This table lists 11 crystals of four elements together with their mean nearest-neighbour distance, formation energy and density, each computed with MACE-MPA-0 as implemented in MACE. These calculations give no indication of whether each crystal can be synthesised, and some of them have so far been proposed only on paper.

```
crystal,mean nearest-neighbour distance (Å),formation energy (eV/atom),density (g/cm³)
Mn2PtRuSb2 (Pmn2_1),2.667,-0.0632,10.05
Al2GaInSb4 (Cm),2.699,-0.1481,4.81
HoGa3Cd2Co (P-4m2),2.712,-0.2447,8.01
NiPdRu2Si2 (P-6m2),2.425,-0.3134,9.13
Al2In3As2P3 (R3m),2.504,-0.3272,4.23
ZnCdHgTe3 (Cm),2.753,-0.3866,6.13
NiPd2Ir5Si8 (Cm),2.387,-0.6559,10.55
ZrTiCo4Si4 (C2/m),2.351,-0.7290,6.10
Y2ScGaN4 (Cm),2.182,-1.2692,5.54
KScTi2O6 (P4/mmm),2.073,-2.9318,3.96
NaYZr2O6 (Amm2),2.101,-3.1925,4.45
```

A higher formation energy is, for the most part, accompanied by a larger mean nearest-neighbour distance. One exception is Mn2PtRuSb2 relative to ZnCdHgTe3. The formation energy is -0.0632 eV/atom for Mn2PtRuSb2 and -0.3866 eV/atom for ZnCdHgTe3, but the mean nearest-neighbour distance of Mn2PtRuSb2, 2.667 Å, is smaller than the 2.753 Å of ZnCdHgTe3. Values of the formation energy range from -3.1925 eV/atom for NaYZr2O6 to -0.0632 eV/atom for Mn2PtRuSb2.